**Calculated surface energy and mean nearest-neighbour distance for films with (100) faces**

This table holds calculated surface energy and mean nearest-neighbour distance for 11 films with (100) faces. The calculations used MACE-MPA-0 and were run in MACE.

<table>
<tr><th>crystal</th><th>crystal structure</th><th>film</th><th>surface energy (J/m²)</th><th>mean nearest-neighbour distance (Å)</th></tr>
<tr><td>SnO2(100)</td><td>rutile</td><td>9.7 Å</td><td>1.1</td><td>2.06</td></tr>
<tr><td>Al2PN(100)</td><td>P-4m2</td><td>12.4 Å</td><td>0.9</td><td>2.05</td></tr>
<tr><td>ZrO2(100)</td><td>P4_2/nmc</td><td>21.7 Å</td><td>0.8</td><td>2.07</td></tr>
<tr><td>ZnAlNO(100)</td><td>Pca2_1</td><td>11.0 Å</td><td>1.5</td><td>1.85</td></tr>
<tr><td>Ni2Pd(100)</td><td>Immm</td><td>5.2 Å</td><td>2.0</td><td>2.45</td></tr>
<tr><td>TiMoN(100)</td><td>I-4m2</td><td>6.4 Å</td><td>2.0</td><td>2.03</td></tr>
<tr><td>FeCo2Ni2(100)</td><td>C2/m</td><td>3.5 Å</td><td>2.4</td><td>2.42</td></tr>
<tr><td>NiRuSi4(100)</td><td>C2/m</td><td>12.5 Å</td><td>1.2</td><td>2.34</td></tr>
<tr><td>LaScTe(100)</td><td>P4/nmm</td><td>6.7 Å</td><td>0.7</td><td>3.08</td></tr>
<tr><td>ScAlN2(100)</td><td>C2/m</td><td>6.6 Å</td><td>1.1</td><td>2.07</td></tr>
<tr><td>TaVP2(100)</td><td>Imm2</td><td>4.8 Å</td><td>2.3</td><td>2.40</td></tr>
</table>

The mean nearest-neighbour distance is largest for LaScTe(100) (3.08 Å) and smallest for ZnAlNO(100) (1.85 Å). In this table, the surface energy and the mean nearest-neighbour distance show no clear relation.